## Calculated volume per atom and density of states near the Fermi level for crystals that contain carbon

Calculations with optB88-vdW in CP2K 2026.2 gave the volume per atom and density of states near the Fermi level of 13 crystals that contain carbon, which are collected in the table.

| crystal | structure | volume per atom (Å³) | DOS within 0.2 eV of the Fermi level (states/eV per atom) |
|---|---|---|---|
| Si3Ge2C5 | R3m | 12.3 | 0.13 |
| ZrC | rock salt | 13.0 | 0.15 |
| Si2GeC | P6_3mc | 15.7 | 0.17 |
| Hf2CN | Pmmn | 12.1 | 0.19 |
| HfTaC2 | P4/mmm | 11.8 | 0.27 |
| HfTaC2 | R-3m | 11.7 | 0.28 |
| Zr2HfCN2 | P3m1 | 12.4 | 0.29 |
| Ti2TaNbC4 | P4/mmm | 10.7 | 0.31 |
| WMoC | I4_1md | 12.4 | 0.41 |
| TaSiC2 | P-4m2 | 12.5 | 0.54 |
| ZrNbSiC | R3m | 15.4 | 0.73 |
| NbC | WC type | 11.8 | 0.83 |
| TaCrWC | P-3m1 | 13.2 | 0.83 |

For the 3 entries that contain niobium, the mean density of states near the Fermi level comes to 0.62 states/eV per atom. The rest of the table averages 0.33 states/eV per atom. In this table the density of states near the Fermi level and the volume per atom show no clear relation.

These results say nothing about whether every crystal listed can be synthesised. Several exist only on paper.